## Computed mean nearest-neighbour distance and maximum zone-centre phonon frequency without LO shift of crystals that contain zirconium

The table lists the mean nearest-neighbour distance and maximum zone-centre phonon frequency without LO shift of 9 crystals that contain zirconium, which we calculate with SevenNet-l3i5+D3(BJ) in SevenNet 0.13.0.

\begin{tabular}{lrrr}
\hline
crystal & structure & mean nearest-neighbour distance (Å) & max. phonon at Γ, no LO shift (cm⁻¹) \\
\hline
ZrHfSi2N4O2 & P1 & 1.78 & 962.58 \\
CaZrAl2O6 & R32 & 1.94 & 767.50 \\
KZr2AlO6 & Amm2 & 1.97 & 846.08 \\
ZrSnPb2O6 & Pmm2 & 2.13 & 739.89 \\
KLaZr2O6 & Amm2 & 2.19 & 743.97 \\
BaZrPb2O7 & Imma & 2.21 & 701.31 \\
BaSrZr2O6 & Amm2 & 2.23 & 745.73 \\
ZrSn3S8 & C2/m & 2.57 & 333.11 \\
ZrHfSe3S & Pm & 2.61 & 317.60 \\
\hline
\end{tabular}

Crystals with a larger mean nearest-neighbour distance mostly have a lower maximum zone-centre phonon frequency without LO shift. One exception involves BaSrZr2O6 and ZrSnPb2O6. The mean nearest-neighbour distance of BaSrZr2O6 is larger (2.23 Å against 2.13 Å), but its maximum zone-centre phonon frequency without LO shift is higher (745.73 cm⁻¹ against 739.89 cm⁻¹). Of all entries, ZrHfSe3S has the largest mean nearest-neighbour distance, at 2.61 Å, and ZrHfSi2N4O2 has the smallest, at 1.78 Å.

Such calculations cannot settle whether each crystal here can be made, and a few of them exist only on paper.